We calculated ionisation energy, minimum direct gap and electron affinity for 20 films with (11-20) faces with PBEsol, running VASP 6.6.1. The values follow. All calculations use structures relaxed with PBE.

```
crystal             crystal structure             film  ionisation energy (eV)  minimum direct gap (eV)  electron affinity (eV)
Li2NbBiO6(11-20)                  R-3            5.3 Å                   6.755                      1.1                    5.75
BN(11-20)                    wurtzite           10.2 Å                   6.750                      4.2                    2.79
AlInS3(11-20)                     R3c            9.5 Å                   6.183                      1.3                    4.88
CdZnS2(11-20)                     R3m            8.0 Å                   6.067                      1.9                    4.16
AlInP2(11-20)                     R3m            4.0 Å                   5.765                      2.1                    3.75
Ga2AsP(11-20)                    P3m1            4.0 Å                   5.661                      1.9                    3.82
Al2GaIn2P5(11-20)                 R3m            6.0 Å                   5.495                      0.7                    4.87
AlGa2As3(11-20)                  P3m1            4.1 Å                   5.404                      1.7                    3.72
KYS2(11-20)                      R-3m            4.1 Å                   5.364                      3.0                    2.37
CdPbTeS(11-20)                    R3m            4.3 Å                   5.320                      2.2                    3.21
InN(11-20)                   wurtzite            5.4 Å                   5.254                      0.4                    4.90
AlInSbAs(11-20)                   R3m            4.4 Å                   5.252                      1.5                    3.77
Sc2Te2Se(11-20)                 P-6m2            4.4 Å                   5.030                      0.4                    4.64
SiGe(11-20)                      R-3m  4.0 Å, H-capped                   5.016                      2.0                    3.03
Ge(11-20)                    P6_3/mmc  6.1 Å, H-capped                   4.953                      2.1                    3.13
Al2Ga2SbAs3(11-20)                R3m           10.4 Å                   4.948                      0.9                    4.35
InAlSb2(11-20)                   P3m1            9.1 Å                   4.931                      1.3                    3.93
Pb2SeS(11-20)                    R-3m            8.6 Å                   4.768                      1.3                    3.55
KScTeS(11-20)                     R3m            6.1 Å                   4.314                      1.1                    3.23
LaLuO3(11-20)                    P3m1            7.5 Å                   4.224                      3.1                    1.34
```

Electron affinity and minimum direct gap tend to move in opposite directions in this table. CdZnS2(11-20) and KScTeS(11-20) go against this tendency. The electron affinity of CdZnS2(11-20) is 4.16 eV and that of KScTeS(11-20) is 3.23 eV, but the minimum direct gap of CdZnS2(11-20), 1.9 eV, is larger than that of KScTeS(11-20), 1.1 eV.